With revPBE+D3(BJ) in CP2K 2026.2, the minimum direct gap, electron affinity and ionisation energy were calculated for 10 films that contain indium, and the table collects the results. All structures used here had previously been relaxed with PBE.

| crystal | crystal structure | film | minimum direct gap (eV) | electron affinity (eV) | ionisation energy (eV) |
|---|---|---|---|---|---|
| GaInCu2O4(11-20) | P-3m1 | 8.0 Å | 0.2 | 4.324 | 4.51 |
| InN(11-20) | wurtzite | 7.1 Å | 0.7 | 4.674 | 5.26 |
| GaIn4Sb3As2(11-20) | R3m | 9.0 Å | 0.7 | 3.929 | 4.65 |
| InAlN2(11-20) | P3m1 | 8.3 Å | 1.0 | 4.180 | 5.19 |
| In5AsP4(100) | I-4m2 | 8.5 Å | 1.1 | 3.942 | 5.07 |
| InBP2(11-20) | R3m | 3.7 Å | 1.2 | 4.119 | 5.32 |
| InAs(110) | zinc blende | 4.4 Å | 1.6 | 3.516 | 5.08 |
| AlGaInP3(010) | Cm | 8.0 Å | 1.7 | 3.989 | 5.52 |
| GaInO3(100) | C2/m | 12.9 Å | 1.7 | 4.939 | 6.62 |
| Al2GaIn2P5(11-20) | R3m | 8.0 Å | 1.7 | 4.058 | 5.57 |

Where the minimum direct gap is larger, the ionisation energy is mostly higher too. A counterexample is In5AsP4(100), whose minimum direct gap of 1.1 eV is larger than the 0.7 eV of InN(11-20), while its ionisation energy, 5.07 eV, is lower than the 5.26 eV found for InN(11-20).